# Sheets that contain molybdenum: layer spacing, band gap and interlayer binding energy

The following table reports calculated layer spacing, band gap and interlayer binding energy for 6 sheets that contain molybdenum. The calculations were made with PBE+D3(BJ), and VASP was used throughout.

```
crystal,form,layer spacing (Å),band gap (eV),binding energy of the two layers (J/m²)
MoS2,"parallel, S over S",6.67,1.57,0.3322
MoTe2,"parallel, Te over Te",7.63,1.03,0.3475
MoSeS,"turned 180°, Se over S",6.79,1.02,0.3540
MoTeSe,"turned 180°, Se over Te",7.26,0.76,0.3705
MoSe2,"parallel, Se over a hollow",6.36,1.10,0.5290
MoTeS,"parallel, Te over Mo",6.49,0.00,0.5446
```

The largest band gap in the table belongs to MoS2 (1.57 eV). The smallest is that of MoTeS (0.00 eV). As a rule, the interlayer binding energy and the band gap move in opposite directions in this table, although individual crystals may depart from this. The tendency does not hold for MoSe2 and MoSeS. With an interlayer binding energy of 0.5290 J/m², MoSe2 lies above MoSeS at 0.3540 J/m², yet the band gap of MoSe2 is larger, with 1.10 eV against 1.02 eV. A mean band gap of 0.60 eV is found for the 3 crystals that contain tellurium, and one of 1.23 eV for all other crystals in the table.